Calculated lattice parameter a, lattice parameter b and density of crystals of space group Pna2_1

For 8 crystals of space group Pna2_1, the table gives the lattice parameter a, lattice parameter b and density. The calculations used CHGNet 0.3.0 as implemented in the chgnet package. The mean atomic mass needs no calculation. It follows from the formula.

```
crystal  mean atomic mass (u)  a (Å)  b (Å)  density (g/cm³)
Sc2O3                   27.58   5.44  9.267             3.63
Ga2O3                   37.49   5.11  8.807             5.87
LiInSe2                 69.93   7.30  8.414             4.26
Al2O3                   20.39   4.89  8.385             3.65
ZnSnN2                  53.03   5.91  6.830             6.33
ZnGeN2                  41.51   5.54  6.467             5.90
MgSiN2                  20.10   5.33  6.444             3.07
ZnSiN2                  30.37   5.30  6.310             4.77
```

Crystals with a larger lattice parameter a mostly have a higher mean atomic mass as well. Compare Sc2O3 and Ga2O3. The lattice parameter a is 5.44 Å for Sc2O3 and 5.11 Å for Ga2O3. The mean atomic mass of Sc2O3, 27.58 u, is nevertheless lower than that of Ga2O3, 37.49 u. For the 3 crystals that contain oxygen, the mean lattice parameter a is 5.15 Å, against 5.88 Å for the rest. The lattice parameter a increases steadily down the group (ZnSiN2 5.30 Å, ZnGeN2 5.54 Å, ZnSnN2 5.91 Å).